Here we list band gaps for 9 crystals that contain oxygen. The calculations used r2SCAN and were run in the unnamed plane-wave code. Before these calculations, all structures had been relaxed with PBEsol. Unlike the other values, the mean atomic mass does not come from the calculations. It is fixed by the formula.

| crystal | structure | band gap (eV) | mean atomic mass (u) |
|---|---|---|---|
| TiVO4 | Pc | 0.0 | 27.1 |
| Li4Cd2SiGeO8 | Pm | 3.3 | 30.1 |
| HfTiGe2O8 | C222 | 3.4 | 41.6 |
| SrYCoO4 | Cmcm | 0.4 | 42.8 |
| Ba2VCrO6 | P4/mmm | 0.0 | 47.4 |
| Sr2RhO4 | I4/mmm | 0.0 | 48.9 |
| In2O3 | C2/m | 1.2 | 55.5 |
| Ba3ZrSn2O9 | P4/mmm | 2.3 | 59.0 |
| BaTaO3 | cubic perovskite | 0.0 | 73.3 |

The mean atomic mass does not follow the band gap in any clear way in these data.

These calculations do not show whether all of these crystals can be made. Some exist only on paper.